Each row holds one of 16 films that contain selenium, with its band gap, ionisation energy and electron affinity as calculated by revTPSS in VASP. We take the crystal structures from relaxations carried out with PBEsol.

| crystal | crystal structure | film | band gap (eV) | ionisation energy (eV) | electron affinity (eV) |
|---|---|---|---|---|---|
| Hg2SeS(11-20) | P3m1 | 8.5 Å | 0.98 | 5.567 | 4.6 |
| Pb2TeSe(11-20) | R-3m | 8.9 Å | 1.02 | 4.764 | 3.7 |
| GePbSeS(100) | Pmn2_1 | 10.2 Å | 0.53 | 4.398 | 3.9 |
| Sn2TeSe(11-20) | R-3m | 4.3 Å | 1.13 | 4.785 | 3.7 |
| CsKSe(110) | half-Heusler | 11.3 Å | 1.99 | 3.255 | 1.3 |
| MgHgTeSe(11-20) | P3m1 | 8.9 Å | 1.46 | 5.745 | 4.3 |
| Sc2GeTe2Se2(100) | Imm2 | 8.4 Å | 0.42 | 4.461 | 4.0 |
| ZnBe3Cd2Te3Se3(10-10) | P31m | 18.3 Å | 1.80 | 5.381 | 3.6 |
| SnPbSeS(11-20) | R3m | 8.4 Å | 0.99 | 4.448 | 3.5 |
| Pb5SeS4(010) | Immm | 8.9 Å | 0.90 | 4.369 | 3.5 |
| ZrHfSe2O2(010) | – | 7 Å, Se at the surface | 0.20 | 4.463 | 4.3 |
| SnPbSe2(11-20) | R-3m | 4.3 Å | 1.35 | 4.665 | 3.3 |
| Ge5Te2Se2S(010) | Cm | 4.0 Å | 0.96 | 4.943 | 4.0 |
| GeSn2Te2Se(11-20) | P3m1 | 6.4 Å | 0.32 | 4.484 | 4.2 |
| LaCuSeO(100) | P4/nmm | 8.0 Å | 1.48 | 3.588 | 2.1 |
| Zn2TeSe(110) | – | 8 Å, Te at the surface | 1.89 | 5.052 | 3.2 |

The band gap ranges from 0.20 eV for ZrHfSe2O2(010) to 1.99 eV for CsKSe(110). The data show a tendency for the electron affinity to fall as the band gap rises, so crystals with a larger band gap mostly show a smaller electron affinity. MgHgTeSe(11-20) breaks the pattern relative to Pb5SeS4(010). Its band gap is larger (1.46 eV against 0.90 eV), while its electron affinity is larger (4.3 eV against 3.5 eV). The tendency likewise fails for Hg2SeS(11-20) and Sc2GeTe2Se2(100). With 0.98 eV, the band gap of Hg2SeS(11-20) is larger than the 0.42 eV of Sc2GeTe2Se2(100), while the electron affinity of Hg2SeS(11-20) is larger, at 4.6 eV against 4.0 eV.